**Crystals of space group C2/m that contain oxygen: volume per atom and density**

For 7 crystals of space group C2/m that contain oxygen, volume per atom and density were calculated with rigid-ion Morse, using LAMMPS 22 Jul 2025. Unlike the other columns, mean atomic mass needs no calculation beyond the formula.

```
crystal   volume per atom (Å³)  density (g/cm³)  mean atomic mass (u)
SnO2                      13.9             5.98                  50.2
ZrGe3O8                   10.2             5.93                  36.4
SiGe3O8                    9.1             5.66                  31.2
Si3SnO8                    9.2             4.99                  27.6
MgZnGeO4                  11.2             4.79                  32.3
LiCrO2                     8.8             4.29                  22.7
CaMnO2                    12.3             4.28                  31.8
```

Of all crystals here, SnO2 has the largest volume per atom and LiCrO2 the smallest. A higher mean atomic mass is mostly found in crystals whose volume per atom is larger. The trend fails for CaMnO2 against ZrGe3O8. Volume per atom: 12.3 Å³ and 10.2 Å³. Mean atomic mass: 31.8 u and 36.4 u. So CaMnO2 has the larger volume per atom, yet its mean atomic mass is lower.